### Calculated distance to the site's neighbours, maximum atomic spin moment, change in volume per atom and gap between filled and empty levels of indium-doped crystals that contain oxygen

I calculated the distance to the site's neighbours, maximum atomic spin moment, change in volume per atom and gap between filled and empty levels of 7 indium-doped crystals that contain oxygen with r2SCAN in the unnamed code and list the results in the table below.

```
crystal    crystal structure                      defect  mean distance to neighbours (Å)  max. spin moment of an atom (μB)  change in volume (%)  gap between filled and empty levels (eV)
CaTiGeO5                C2/c  In-doped, cell of 32 atoms                            2.129                               0.3                   3.0                                     0.000
TiO2                    Pnma  In-doped, cell of 24 atoms                            2.129                               0.2                   4.5                                     0.000
MgTi2O5                 Cmcm  In-doped, cell of 48 atoms                            2.140                               0.1                   1.7                                     0.000
CrReO4                 P-43m  In-doped, cell of 48 atoms                            2.396                               3.4                   4.4                                     0.305
SrTiO3      cubic perovskite  In-doped, cell of 40 atoms                            2.768                               0.5                  -0.1                                     0.341
HfTiPb2O6               P4mm  In-doped, cell of 30 atoms                            2.640                               0.2                  -0.1                                     0.876
BiFeO3                   R3c  In-doped, cell of 40 atoms                            2.151                               3.9                   2.3                                     1.849
```

A nearly identical distance to the site's neighbours (2.129 Å for In-doped TiO2, 2.151 Å for In-doped BiFeO3) does not imply a similar gap between filled and empty levels: the values are 0.000 eV and 1.849 eV. I observe a tendency for the gap between filled and empty levels to increase along with the distance to the site's neighbours, with some exceptions. An exception: In-doped SrTiO3 has a larger distance to the site's neighbours than In-doped BiFeO3 (2.768 Å against 2.151 Å), yet its gap between filled and empty levels of 0.341 eV is smaller than the 1.849 eV of In-doped BiFeO3.